# Crystals of three elements: calculated formation energies

For 12 crystals of three elements, the formation energies given in the table were obtained from LDA calculations performed with Quantum ESPRESSO 7.5. The mean atomic mass given in the table follows from the composition alone and does not depend on the calculations.

| crystal | structure | formation energy (eV/atom) | mean atomic mass (u) |
|---|---|---|---|
| InAlSb2 | Ima2 | −0.11 | 96 |
| CoWSi | half-Heusler | −0.16 | 90 |
| Ta3Co8Mo | P3m1 | −0.26 | 93 |
| Ir3Ru2Si10 | I4/mmm | −0.45 | 71 |
| WMo2Si6 | C222 | −0.50 | 60 |
| ZnGeN2 | Pna2_1 | −0.50 | 42 |
| Hf2BC | R-3m | −0.73 | 95 |
| TaMo5N6 | C2/m | −0.95 | 62 |
| Al3B5N8 | Cm | −1.16 | 15 |
| TaNb5N6 | C2/m | −1.42 | 61 |
| ZrSiS | P4/nmm | −1.42 | 50 |
| NaYF4 | R-3m | −3.88 | 31 |

A higher mean atomic mass is mostly found in crystals whose formation energy is also higher. Not all pairs follow the trend. For Ir3Ru2Si10, the formation energy is higher than for Hf2BC (−0.45 eV/atom against −0.73 eV/atom), while the mean atomic mass of Ir3Ru2Si10 (71 u) is lower than that of Hf2BC (95 u). The highest formation energy in the table is found for InAlSb2, at −0.11 eV/atom, and the lowest for NaYF4, at −3.88 eV/atom.